## Comparison of crystals of space group Cm that contain phosphorus by lattice parameter c and band gap

Calculated values of lattice parameter c and band gap for 8 crystals of space group Cm that contain phosphorus are collected in the table. All calculations used optB88-vdW and were run in SIESTA. Not all of these crystals need be realizable, since calculations of this kind do not address synthesis, and some exist only on paper.

\begin{tabular}{lrr}
\hline
crystal & c (Å) & band gap (eV) \\
\hline
B6AsP5 & 6.56 & 1.36 \\
Ga3SbAsP3 & 6.95 & 0.00 \\
Ga3InAsP3 & 7.02 & 0.58 \\
AlGa3AsP3 & 6.86 & 1.25 \\
Al4PN3 & 5.77 & 0.40 \\
KPH2SO3 & 5.84 & 4.57 \\
Ga6AsP5 & 7.90 & 1.12 \\
Al6AsP5 & 7.89 & 1.61 \\
\hline
\end{tabular}

Knowing the lattice parameter c of a crystal in this set says little about its band gap. Splitting the table into the 4 crystals that contain gallium and the rest gives a mean band gap of 0.74 eV for the first group and 1.99 eV for the second.